Calculations with PBEsol, carried out in VASP, give the density, minimum direct gap and mean nearest-neighbour distance of the 19 crystals of space group Immm that contain oxygen listed below.

```
crystal	density (g/cm³)	minimum direct gap (eV)	mean nearest-neighbour distance (Å)
Hf2TiO6	9.2	1.7	2.11
CuBiO2	7.8	0.7	1.91
GeSn3O8	6.7	0.9	1.97
Zr2GeO6	6.3	1.0	2.11
K2Sr3La2O7	4.8	2.2	2.41
Hf2GeO6	9.6	1.1	2.11
Hf3TiO8	8.3	2.6	2.01
HfSi2SnO8	6.6	2.5	1.84
TaNbO5	6.1	2.0	1.93
ZrHf2TiO8	7.2	2.7	2.01
K2TiO3	3.6	1.5	2.15
RbO	3.9	1.9	2.15
Sc3Ti2N3O4	4.2	0.4	1.96
Hf2SnO6	9.9	2.0	2.17
NaLiCu2O2	3.9	1.6	1.92
Zr2TiO6	5.9	1.8	2.12
Li2PtO2	7.7	1.9	1.96
Sc3Hf2N3O4	6.5	0.3	2.03
ZrHf3O8	8.4	3.7	2.08
```

Within this set, the density and the minimum direct gap do not follow each other in any clear way. The minimum direct gap spans from 0.3 eV for Sc3Hf2N3O4 up to 3.7 eV for ZrHf3O8.